The table below lists the distance to the site's neighbours, change in volume per atom and substitution energy of 14 antimony-doped crystals, calculated with PBEsol in the unnamed plane-wave code.

```
crystal      crystal structure                                                               defect  mean distance to neighbours (Å)  change in volume (%)  substitution energy (eV)
PbO2                      Pbcn                                           Sb-doped, cell of 24 atoms                             2.03                -0.556                    -2.606
SnO2                      Cmmm    Sb-doped, +1% biaxial strain in the (110) plane, cell of 24 atoms                             2.05                 0.533                     1.280
Al4C3                     R-3m                                           Sb-doped, cell of 63 atoms                             2.45                 3.844                     5.638
SiGe                        Cm  Sb-doped, −1% biaxial strain in the (10-10) plane, cell of 54 atoms                             2.57                 0.696                     0.914
Ga2TeS2                 I4_1md                                           Sb-doped, cell of 40 atoms                             2.62                -0.215                     1.259
Mg2InAgS4                I-42m                                           Sb-doped, cell of 40 atoms                             2.69                 1.964                     4.422
In4CuAg3Te8                P-4                                           Sb-doped, cell of 32 atoms                             2.69                -0.305                     0.881
Co3PdSi3Ge                  R3                                           Sb-doped, cell of 32 atoms                             2.71                 2.025                     1.542
Pt2MoSi3                Pmc2_1                                           Sb-doped, cell of 24 atoms                             2.71                 2.721                     1.622
CsGeBr3                    R3m                                           Sb-doped, cell of 35 atoms                             2.80                -0.347                     1.115
Sn2PbSe2S                 P3m1                                           Sb-doped, cell of 24 atoms                             2.87                 0.469                     1.251
ScIn3S6                     R3                                           Sb-doped, cell of 30 atoms                             2.88                 2.580                     2.513
AuPdSn8                   C222                                           Sb-doped, cell of 30 atoms                             2.93                 0.034                     0.194
ScInS2                P6_3/mmc                                           Sb-doped, cell of 32 atoms                             2.95                 1.684                     2.674
```

For most pairs of crystals in the table, the one with the larger change in volume per atom also has the higher substitution energy. An exception is Sb-doped SiGe. Its change in volume per atom (0.696 %) is larger than that of Sb-doped Ga2TeS2 (-0.215 %), yet its substitution energy, 0.914 eV, is lower than the 1.259 eV of Sb-doped Ga2TeS2. Sb-doped Al4C3 shows the highest substitution energy in the set, 5.638 eV, while the lowest substitution energy, -2.606 eV, is found for Sb-doped PbO2. The defects considered carry no charge. Their energies are stated for atoms exchanged with the pure elements.